# A look at work function and density of states near the Fermi level in films with (001) faces

Using SIESTA 5.4.2 and PW91, we calculated the work function and density of states near the Fermi level for 17 films with (001) faces, and the table shows the results. These calculations start from structures that had already been relaxed with another method, PBEsol.

```
crystal        crystal structure                     film  work function (eV)  DOS within 0.2 eV of the Fermi level (states/eV per atom)
ScN(001)               rock salt                   17.9 Å                3.29                                                        0.0
Ta2NbC3(001)              I4/mmm                   13.4 Å                3.58                                                        0.3
Co2MoB4(001)                Immm                   18.5 Å                4.80                                                        0.3
Cu3Au2(001)                 C2/m                    5.6 Å                4.47                                                        0.4
ZrN(001)               rock salt                    4.6 Å                1.72                                                        0.4
CoNiSi2(001)                P2_1                   13.3 Å                4.63                                                        0.5
MoGe2(001)                  Pnma                    8.5 Å                3.73                                                        0.5
FeB(001)                    Pnma                    9.9 Å                4.63                                                        0.7
MoB(001)                    Cmcm                    7.7 Å                4.14                                                        0.7
FeGe(001)                  P2_13                    4.6 Å                4.50                                                        0.8
Y4Ni3Si(001)                   –  11 Å, Si at the surface                2.92                                                        0.8
TaNb2(001)                     –  10 Å, Ta at the surface                3.25                                                        0.9
Ni2Cu3(001)                 C2/m                   10.6 Å                4.48                                                        0.9
W3Mo2(001)                  C2/m                    5.0 Å                3.50                                                        1.0
Nb(001)                        –  10 Å, Nb at the surface                3.16                                                        1.0
Co(001)                      fcc                   20.8 Å                4.28                                                        1.1
Ti6Al5Ga(001)               C2/m                    5.9 Å                3.77                                                        1.2
```

No crystal in the table exceeds the work function of Co2MoB4(001), at 4.80 eV, and none falls below that of ZrN(001), at 1.72 eV. Whatever the density of states near the Fermi level, the work function seems to go its own way in this table.